This table gives the density and volume per atom of 18 crystals of two elements, as obtained from PBE calculations carried out in VASP. The mean atomic mass is given for reference. It depends only on the formula and was not computed. PBE usually gives volumes slightly larger than measured ones, and so densities that are slightly too low.

```
crystal   structure  mean atomic mass (u)  density (g/cm³)  volume per atom (Å³)
Li2H3          Immm                     3             0.79                   7.1
NaBe3          Cmmm                    13             1.33                  15.6
AlH2           Cmmm                    10             1.82                   8.8
ZrSi7        P6/mmm                    36             3.88                  15.4
RbGe2      P4_2/nmc                    77             4.25                  30.0
Ge4P          F-43m                    64             4.68                  22.8
NaTe2      fluorite                    93             4.88                  31.5
Ti4Ru          Fmmm                    59             5.95                  16.3
Mo2Cl        P4/nmm                    76             6.63                  19.0
NdMo      rock salt                   120             7.78                  25.6
TlTe3         Fm-3m                   147             8.19                  29.8
Bi3F          Im-3m                   161             8.83                  30.4
NaOs           P3m1                   107             9.99                  17.7
Ir3Sn          R-3m                   174            11.14                  25.9
Ta2N         P6/mmm                   125            11.45                  18.2
Tl2Ru        I4/mmm                   170            12.78                  22.1
MgW7         P4/mmm                   164            16.57                  16.4
NbIr3    Cu3Au type                   167            18.43                  15.1
```

Looking down the table, one sees that the density mostly follows the mean atomic mass: crystals with a higher mean atomic mass usually have a higher density. The trend does not hold for RbGe2 and Ti4Ru. Although RbGe2 has the higher mean atomic mass of the two (77 u against 59 u), its density is lower than that of Ti4Ru (4.25 g/cm³ against 5.95 g/cm³). The atoms of RbGe2 are heavier on average, yet it is less dense than Ti4Ru. They occupy more space (30.0 Å³ against 16.3 Å³ per atom), and density is mean atomic mass over volume per atom. Of all entries, NbIr3 shows the highest density, at 18.43 g/cm³, while Li2H3 shows the lowest density, at 0.79 g/cm³. The mean atomic mass hardly distinguishes Bi3F (161 u) from MgW7 (164 u), but the density does: 8.83 g/cm³ against 16.57 g/cm³.